**Computed density, lattice parameter a and formation energy for crystals of space group P4mm**

Each row is one of 10 crystals of space group P4mm, with its density, lattice parameter a and formation energy as calculated with PBE+D3(BJ) in Quantum ESPRESSO 7.5.

| crystal | density (g/cm³) | a (Å) | formation energy (eV/atom) |
|---|---|---|---|
| AuSbSe2 | 8.182 | 5.11 | 0.024 |
| Au2ICl | 9.169 | 4.07 | 0.010 |
| Ba2SrSnH8 | 4.434 | 4.33 | -0.359 |
| Ba2CaSnH8 | 4.212 | 4.24 | -0.360 |
| AgAsO2 | 6.804 | 3.65 | -0.387 |
| GaCuO2 | 5.660 | 3.92 | -0.716 |
| LiAsO2 | 3.977 | 3.65 | -1.335 |
| LiSbO2 | 4.766 | 3.81 | -1.537 |
| Ca2H2BrCl | 3.123 | 3.80 | -1.597 |
| MgSnO2 | 4.248 | 3.86 | -1.781 |

Of all the crystals here, AuSbSe2 gives the highest formation energy, 0.024 eV/atom, and MgSnO2 the lowest formation energy, -1.781 eV/atom. Most of the time, the crystal with the larger lattice parameter a is also the one with the higher formation energy. One exception is MgSnO2 against AgAsO2: MgSnO2 has the larger lattice parameter a (3.86 Å against 3.65 Å), yet its formation energy is lower, -1.781 eV/atom against -0.387 eV/atom.